For 9 crystals that contain copper, the mean nearest-neighbour distance, density and formation energy were calculated with PBE, using Quantum ESPRESSO 7.5. The results are collected in the table that follows. The column for mean atomic mass stands apart from the others, since it is obtained from the formula alone.

```
crystal               structure  mean atomic mass (u)  mean nearest-neighbour distance (Å)  density (g/cm³)  formation energy (eV/atom)
CuBF4                      Cmcm                 25.06                                 1.50             2.91                       -2.18
ZnCuF4                   I4/mcm                 34.15                                 1.98             5.08                       -1.81
CoCu3N                      R3m                 52.72                                 1.79             7.53                        0.47
Al8Ni2Cu4IrRu              Immm                 55.04                                 2.55             6.99                       -0.47
CsCuCl3        cubic perovskite                 60.56                                 2.70             4.07                       -1.13
La4CuPdO8                  C2/m                 60.97                                 2.16             6.55                       -2.44
AlCu2Ag                   F-43m                 65.49                                 2.64             7.72                       -0.06
In2CuAgSe2S2                 C2                 77.89                                 2.44             5.14                       -0.44
BaNiCuAs2                 I-4m2                 81.88                                 2.63             6.57                       -0.57
```

The spread in mean nearest-neighbour distance is bounded by CuBF4, at 1.50 Å, and CsCuCl3, at 2.70 Å. Read row by row, the table suggests that the mean nearest-neighbour distance mostly follows the mean atomic mass upward. The trend fails for In2CuAgSe2S2 against CsCuCl3: In2CuAgSe2S2 leads in mean atomic mass (77.89 u against 60.56 u), but its mean nearest-neighbour distance is smaller (2.44 Å against 2.70 Å).

Calculations of this kind cannot show whether all of these crystals can actually be made, and some of them exist only on paper.